Computed volume per atom, minimum optical phonon frequency and elastic constant C13 for crystals of three elements

This table holds volume per atom, minimum optical phonon frequency and elastic constant C13 for 19 crystals of three elements, all calculated in SevenNet at the SevenNet-l3i5 level.

| crystal | structure | volume per atom (Å³) | min. optical phonon at Γ (cm⁻¹) | C13 (GPa) |
|---|---|---|---|---|
| Cs2RbBr3 | I4/mmm | 48.462 | 14.2 | 4 |
| In2BiSe4 | P4/nnc | 32.377 | 20.5 | 8 |
| GeSb2S4 | R-3m | 23.668 | 16.8 | 9 |
| Ge4SeS7 | R3m | 20.520 | 59.7 | 24 |
| KBiO2 | R-3m | 18.005 | -75.8 | 31 |
| Al2SnC2 | P-3m1 | 13.548 | -148.5 | 34 |
| Al3Ga2N5 | R3m | 11.059 | 93.6 | 81 |
| ZnCd2F6 | P-3m1 | 12.866 | 35.9 | 86 |
| ZrGe5N8 | R-3m | 10.962 | 46.5 | 96 |
| MnFeNi | P3m1 | 10.471 | 138.8 | 103 |
| Fe3Pd3Pt2 | P-4m2 | 14.091 | 62.1 | 106 |
| Al2Co3Ni3 | P-6m2 | 11.356 | 81.5 | 120 |
| Si4PbC5 | I-4 | 11.699 | 162.1 | 134 |
| VSi2C3 | P3m1 | 10.801 | 40.3 | 135 |
| Zr2CO | R-3m | 12.903 | 146.0 | 136 |
| Si4SnC5 | I-4 | 11.474 | 199.1 | 143 |
| VWGe | I4mm | 14.636 | 120.7 | 149 |
| Zr3Hf2O10 | R-3m | 11.187 | 61.9 | 197 |
| FePt3Si4 | R3 | 13.854 | 71.3 | 201 |

The table shows a tendency for elastic constant C13 to follow minimum optical phonon frequency. Crystals with a higher minimum optical phonon frequency mostly have a higher elastic constant C13. The tendency does not hold for Al3Ga2N5 and VSi2C3. Despite a higher minimum optical phonon frequency (93.6 cm⁻¹ against 40.3 cm⁻¹), Al3Ga2N5 has a lower elastic constant C13, 81 GPa against 135 GPa. The same break in the trend shows for MnFeNi and Zr3Hf2O10. The minimum optical phonon frequency of MnFeNi is higher, 138.8 cm⁻¹ against 61.9 cm⁻¹, while its elastic constant C13 (103 GPa) is lower than that of Zr3Hf2O10 (197 GPa).

A minus sign in the phonon frequency column denotes an imaginary frequency, which indicates that the structure is not stable in its current form.